For 7 crystals with the rock-salt structure, the maximum zone-centre phonon frequency without LO shift and mean nearest-neighbour distance were calculated with PBE+D3(BJ) using VASP 6.6.1. The values are given below.

| crystal | max. phonon at Γ, no LO shift (cm⁻¹) | mean nearest-neighbour distance (Å) |
|---|---|---|
| KH | 487.3 | 2.7938 |
| ZnS | 113.6 | 2.5177 |
| AgCl | 116.1 | 2.7529 |
| AlAs | 201.9 | 2.6167 |
| InAs | 123.2 | 2.8358 |
| LiI | 167.8 | 2.9310 |
| LiCl | 214.9 | 2.5184 |

The largest mean nearest-neighbour distance in the table is found for LiI (2.9310 Å), and the smallest mean nearest-neighbour distance for ZnS (2.5177 Å). The values of maximum zone-centre phonon frequency without LO shift show no clear dependence on mean nearest-neighbour distance here.